The table lists the maximum atomic spin moment and formation energy of 8 crystals that contain titanium. The values were calculated with r2SCAN in GPAW. The mean atomic mass is not a calculated result. It follows from the chemical formula.

```
crystal        structure  mean atomic mass (u)  max. spin moment of an atom (μB)  formation energy (eV/atom)
Ba4TiTa2FeO12     I4/mmm                    60                              3.80                      -3.104
Ti2Cr2CuAgS8        Imm2                    45                              2.77                      -1.126
TiCoF6            P4/mmm                    28                              2.77                      -3.054
TiVF6              Fm-3m                    27                              2.34                      -3.477
HfTiNbMoO8            P2                    45                              2.27                      -2.940
HfTi2MoO8           C2/m                    42                              1.51                      -3.055
HfTi2WO8            Imm2                    49                              1.05                      -3.047
HfTiV2O8              Pm                    38                              1.03                      -2.952
```

Ba4TiTa2FeO12 has the largest maximum atomic spin moment in the table (3.80 μB). The smallest belongs to HfTiV2O8 (1.03 μB). The formation energy does not follow the maximum atomic spin moment in any clear way here. Averaged over the 4 crystals that contain hafnium, the maximum atomic spin moment is 1.47 μB. Averaged over the others, it is 2.92 μB.